For this screening we calculated the density and volume per atom of 12 crystals of space group P4/nmm using PBE as implemented in VASP, and the results are collected in the table. The column with the mean atomic mass needs no calculation, since it follows from the chemical formula.

```
crystal	density (g/cm³)	volume per atom (Å³)	mean atomic mass (u)
TaSi	10.97	15.8	104.52
Zn	6.81	15.9	65.38
PtSb2	10.23	23.7	146.20
Ca	1.59	41.8	40.08
ScGaS	4.45	18.2	48.91
Mn	8.50	10.7	54.94
Sn2Se	6.25	28.0	105.46
BiClO	7.14	20.2	86.81
Nb5N	8.48	15.6	79.76
BP2	2.67	15.1	24.25
ReCl	11.45	16.1	110.83
Hf4Te	11.56	24.2	168.31
```

There is a general tendency for a higher density to come with a higher mean atomic mass, with some exceptions. Compare Sn2Se with Mn: the mean atomic mass is higher for Sn2Se (105.46 u against 54.94 u), while the density is lower (6.25 g/cm³ against 8.50 g/cm³).

Why is Sn2Se less dense than Mn when its atoms are heavier? Each atom takes up more room (28.0 Å³ against 10.7 Å³), and that outweighs the extra mass. A nearly equal mean atomic mass, 104.52 u for TaSi and 105.46 u for Sn2Se, does not mean a similar density: here it is 10.97 g/cm³ against 6.25 g/cm³.